We take 10 crystals of three elements and compare their band gaps, calculated with PBEsol+D3 using SIESTA. Structure relaxation was done first, with PBEsol, and the values here build on those structures. The mean atomic mass column comes from the formula alone, not from the calculations.

| crystal | band gap (eV) | mean atomic mass (u) |
|---|---|---|
| NaBiS2 (I4_1/amd) | 0.71 | 74.02 |
| GaAlP2 (P-4m2) | 1.45 | 39.66 |
| Ga5InN6 (R3) | 1.43 | 45.62 |
| AlGa2N3 (P3m1) | 2.42 | 34.74 |
| GaInO3 (C2/m) | 1.51 | 46.51 |
| AlGaTe3 (Cm) | 0.26 | 95.90 |
| Zn7Se2S5 (I-4m2) | 2.00 | 55.42 |
| Cs2SnI6 (Fm-3m) | 0.00 | 127.33 |
| CuBiS2 (Pnma) | 0.49 | 84.16 |
| LaGaO3 (R-3c) | 3.61 | 51.33 |

Looking at band gap, the range runs from 0.00 eV for Cs2SnI6 up to 3.61 eV for LaGaO3. Band gap and mean atomic mass roughly move against each other: where the band gap is larger, the mean atomic mass is mostly lower. The trend fails for Zn7Se2S5 and Ga5InN6. Zn7Se2S5 leads in band gap, 2.00 eV to 1.43 eV, and yet its mean atomic mass of 55.42 u is higher than the 45.62 u of Ga5InN6. The mean band gap is 1.78 eV for the 6 crystals that contain gallium and 0.80 eV for all the others.